## Crystals of space group C2/m that contain aluminium: calculated volume per atom and formation energy

For 15 crystals of space group C2/m that contain aluminium, the volume per atom and formation energy listed here were calculated with r2SCAN, using VASP. Unlike the other columns, the mean atomic mass comes from the formula, not from the calculations. As with any calculations of this type, they do not establish that all of these crystals can be made, and some exist only on paper.

```
crystal        volume per atom (Å³)  mean atomic mass (u)  formation energy (eV/atom)
VMnAlB2                       9.449                  30.9                      −0.499
LaSc6AlN8                    12.069                  34.2                      −1.868
TiAl3                        16.221                  32.2                      −0.166
YAl5N6                        9.358                  25.7                      −1.398
Al4CoCu                      13.297                  38.4                      −0.198
Hf6Al2CN                     16.866                 115.1                      −0.906
Al2GaTe3                     25.360                  84.4                      −0.253
Al5Ag                        16.165                  40.5                       0.012
Al3WMo2O12                   10.000                  36.0                      −2.684
TiTa2Al9                     15.624                  54.4                      −0.400
Sc5Al2As7                    20.044                  57.4                      −1.163
Zn2Al5                       15.570                  38.0                       0.029
Sc5Al2Sb7                    25.256                  80.8                      −0.713
La2Sc8AlInN12                12.573                  39.5                      −1.699
Ta3Al2C5                     10.595                  65.7                      −0.371
```

Between YAl5N6 and Al2GaTe3 lies the full spread in volume per atom, from 9.358 Å³ to 25.360 Å³. Where the volume per atom is larger, the mean atomic mass is usually higher too. One exception is TiAl3: its volume per atom is larger than that of Ta3Al2C5 (16.221 Å³ against 10.595 Å³), yet its mean atomic mass, 32.2 u, is lower than that of Ta3Al2C5, 65.7 u.